**Computed work function and density of states near the Fermi level of films with (010) faces**

For 7 films with (010) faces, work function and density of states near the Fermi level were calculated with PBEsol in GPAW. The table sums up what came out.

```
crystal           crystal structure                     film  work function (eV)  DOS within 0.2 eV of the Fermi level (states/eV per atom)
RhIrO4(010)                    Cmmm                    6.4 Å                6.19                                                        0.6
PdPt5Ge3(010)                  Amm2                   17.6 Å                5.13                                                        0.3
Ni2Pd3PtSi3(010)               Amm2                   21.2 Å                4.79                                                        0.3
NiGe(010)                      Pnma                    5.2 Å                4.59                                                        0.5
NbWSi4(010)                  P2_1/m                    6.9 Å                4.18                                                        0.7
TiSi(010)                         –  12 Å, Ti at the surface                3.67                                                        0.7
ZrTiSi2(010)                      –   8 Å, Zr at the surface                3.38                                                        0.7
```

Of all the crystals listed, RhIrO4(010) has the largest work function (6.19 eV) and ZrTiSi2(010) the smallest (3.38 eV). Sorting by work function mostly sorts by density of states near the Fermi level in reverse: crystals with a larger work function generally show a lower density of states near the Fermi level.

RhIrO4(010) and Ni2Pd3PtSi3(010) are a case where it does not hold. RhIrO4(010) has 6.19 eV for work function and Ni2Pd3PtSi3(010) has 4.79 eV, yet the density of states near the Fermi level of RhIrO4(010) is higher, at 0.6 states/eV per atom against 0.3 states/eV per atom. If we split the table, the 4 crystals that contain silicon come to 4.00 eV on average for work function, and the remaining ones to 5.30 eV.